For 8 crystals of three elements, the density and bulk modulus were calculated with PBE+rVV10L in VASP 6.6.1 and are given below. The mean atomic mass follows directly from the composition and is not a calculated quantity.

```
crystal  structure  density (g/cm³)  mean atomic mass (u)  bulk modulus (GPa)
Ti3InN4      Pm-3m            6.238                 39.31              245.11
Zn2TeSe       P3m1            5.368                 84.33               51.37
SiCO4        F-43m            2.134                 17.35              179.57
Ga2AsP       P-4m2            4.641                 61.34               71.82
Sc3GaSi      Pm-3m            3.181                 46.54               60.59
In2AsP       P-4m2            5.049                 83.88               56.00
Sc3GaGe      Pm-3m            3.686                 55.44               59.53
Sc3GaC       Pm-3m            4.029                 43.32              103.39
```

Across the table, the mean atomic mass largely falls as the bulk modulus rises. Ti3InN4 has a higher bulk modulus than SiCO4, 245.11 GPa against 179.57 GPa, but a higher mean atomic mass, 39.31 u against 17.35 u. This runs against the trend. Replacing one element by the next one down its group lowers the bulk modulus each time: Sc3GaC 103.39 GPa, Sc3GaSi 60.59 GPa, Sc3GaGe 59.53 GPa. The highest bulk modulus belongs to Ti3InN4 and the lowest bulk modulus to Zn2TeSe.